## Values of density, formation energy and mean nearest-neighbour distance for crystals of space group Fm-3m

The table lists density, formation energy and mean nearest-neighbour distance for 8 crystals of space group Fm-3m. All values were calculated with LDA in VASP.

| crystal | density (g/cm³) | formation energy (eV/atom) | mean nearest-neighbour distance (Å) |
|---|---|---|---|
| Cs2SnCl6 | 3.96 | -1.7437 | 2.68 |
| Ba2SbPS6 | 4.57 | -1.0064 | 2.53 |
| In3Au | 10.18 | 0.0131 | 3.06 |
| Sr2FeI6 | 5.80 | -1.3123 | 2.79 |
| Ba2SbPSe6 | 5.66 | -0.7898 | 2.69 |
| FePb2I6 | 7.48 | -0.5502 | 2.76 |
| K2WCl6 | 3.78 | -1.5318 | 2.56 |
| Ba2SbPTe6 | 5.96 | -0.5277 | 2.91 |

Crystals with a higher density mostly have a higher formation energy too. An exception is Cs2SnCl6. It has a higher density than K2WCl6 (3.96 g/cm³ and 3.78 g/cm³), yet a lower formation energy (-1.7437 eV/atom and -1.5318 eV/atom).